For 7 crystals that contain indium, the densities of states near the Fermi level were obtained from r2SCAN+D3(BJ) calculations carried out in GPAW 26.7.0, and the results are compiled below. Structural relaxation was performed separately, using PBE+D3(BJ), before the properties were computed. The mean atomic mass column is determined by the formula of each crystal, not by the calculations.

```
crystal  structure  mean atomic mass (u)  DOS within 0.2 eV of the Fermi level (states/eV per atom)
InAuO2        P4mm                 85.95                                                      0.474
InSe     rock salt                 96.90                                                      0.472
InTe     rock salt                121.21                                                      0.453
In2Te3        P3m1                122.49                                                      0.281
In2BiSb       P4mm                140.09                                                      0.232
In2Te3        R-3m                122.49                                                      0.222
InN        WC type                 64.41                                                      0.087
```

With 0.474 states/eV per atom, the density of states near the Fermi level of InAuO2 is the highest in the set. The lowest density of states near the Fermi level, 0.087 states/eV per atom, is calculated for InN. Within this table, the mean atomic mass shows no systematic dependence on the density of states near the Fermi level.